Computed minimum direct gaps for a set of crystals of three elements

For 12 crystals of three elements, the minimum direct gaps were calculated with rSCAN, using VASP 6.6.1. The results are gathered in the table below. The crystal structures were relaxed beforehand with r2SCAN, a different method from the one used for these values. The mean atomic mass follows from the formula alone, so it is not among the calculated results.

\begin{tabular}{lrr}
\hline
crystal & minimum direct gap (eV) & mean atomic mass (u) \\
\hline
Ba2ZnN2 (I4/mmm) & 0.8 & 73.6 \\
Zn4CdO5 (I-4m2) & 0.7 & 45.4 \\
Ba2CdN2 (I4/mmm) & 0.7 & 83.0 \\
Sc2GeTe4 (I-4m2) & 0.5 & 96.1 \\
TiWO5 (Pmn2\_1) & 1.8 & 44.5 \\
ZnGeO2 (Cmmm) & 1.1 & 42.5 \\
Sc2AlN3 (I4/mmm) & 0.8 & 26.5 \\
ZnGeAs2 (I-42d) & 0.6 & 72.0 \\
SrPdTe (I4\_1md) & 0.6 & 107.2 \\
Tl4PbTe3 (I4/mcm) & 0.4 & 175.9 \\
YBiO3 (P-3m1) & 2.7 & 69.2 \\
SrMg2As2 (P-3m1) & 2.1 & 57.2 \\
\hline
\end{tabular}

- Of all the crystals listed, YBiO3 has the largest minimum direct gap, at 2.7 eV. The smallest minimum direct gap belongs to Tl4PbTe3, at 0.4 eV.
- There is a tendency in the table for the mean atomic mass to be lower where the minimum direct gap is larger.
- The tendency is not without exceptions. Compare YBiO3 with Sc2AlN3: the minimum direct gap of YBiO3, 2.7 eV, is larger than the 0.8 eV of Sc2AlN3, and yet the mean atomic mass of YBiO3, 69.2 u, is higher than that of Sc2AlN3, 26.5 u.
- Among the crystals, 4 contain oxygen. Their mean minimum direct gap is 1.6 eV, against 0.8 eV for the other crystals.